### Calculated band gaps of crystals of space group Pm-3m that contain oxygen

We calculated the band gaps of 10 crystals of space group Pm-3m that contain oxygen with HSE06@PBE, using GPAW 26.7.0. The results are collected in the table. Structural relaxation was done beforehand, with PBEsol. The mean atomic mass is given by the formula of each crystal and was not computed.

```
crystal  mean atomic mass (u)  band gap (eV)
Na3BrO                  32.97           3.49
Li8S3O                  13.97           4.08
K3BrO                   42.64           2.44
Na8SO3                  22.00           3.25
Li8SO3                  11.30           4.73
Ba4SeO3                 84.54           2.97
Li3BrO                  23.34           6.00
Ba4S3O                  82.69           2.85
Na8SeO3                 25.91           2.88
K3IO                    52.04           2.64
```

- No crystal in the table exceeds the band gap of Li3BrO, which is 6.00 eV, and none falls below that of K3BrO, which is 2.44 eV.
- On the whole, a larger band gap goes together with a lower mean atomic mass in this table.
- One exception is Ba4SeO3. Its band gap is larger than that of K3BrO (2.97 eV against 2.44 eV), and still its mean atomic mass, at 84.54 u, is higher than that of K3BrO, at 42.64 u.
- The mean band gap is 4.94 eV for the 3 crystals that contain lithium and 2.93 eV for all others.
- With a band gap of 2.85 eV for Ba4S3O and 2.88 eV for Na8SeO3, the two are almost equal in band gap. Their mean atomic mass, however, differs clearly: 82.69 u against 25.91 u.
- The series Li3BrO 6.00 eV, Na3BrO 3.49 eV, K3BrO 2.44 eV replaces one element by the next heavier member of its group each time. The band gap drops with every replacement.